For this exercise we calculated the effective hole mass, electronic permittivity and static permittivity of 10 crystals of three elements with r2SCAN, using the unnamed plane-wave code, and collected the results in the table.

| crystal | hole mass (mₑ) | electronic relative permittivity | static relative permittivity |
|---|---|---|---|
| HfTi3O8 (Amm2) | 1.513 | 5.448 | 39 |
| NbAlO4 (Pbcn) | 1.482 | 5.021 | 78 |
| LiYO2 (P6_3/mmc) | 1.394 | 3.194 | 17 |
| YAlO3 (P6_3/mmc) | 1.222 | 3.545 | 15 |
| LaNbS4 (I4_1/a) | 1.134 | 7.608 | 21 |
| LuY3O6 (Cm) | 0.969 | 4.139 | 19 |
| MgZn2O3 (P3m1) | 0.946 | 3.752 | 8 |
| CsRb3H4 (Pm-3m) | 0.863 | 2.699 | 9 |
| ZnBeS2 (R3m) | 0.492 | 5.185 | 8 |
| MgZn4S5 (Imm2) | 0.460 | 5.051 | 8 |

- Crystals with a higher static permittivity mostly have a larger effective hole mass as well, although this is a tendency rather than a strict rule.
- Compare LaNbS4 with LiYO2. Although LaNbS4 has the higher static permittivity of the two (21 against 17), its effective hole mass of 1.134 mₑ is smaller than the 1.394 mₑ of LiYO2.
- One more exception: the static permittivity is higher for LuY3O6 (19) than for YAlO3 (15), but the effective hole mass of LuY3O6, 0.969 mₑ, is smaller than the 1.222 mₑ found for YAlO3.
- The effective hole mass ranges from 0.460 mₑ for MgZn4S5 to 1.513 mₑ for HfTi3O8.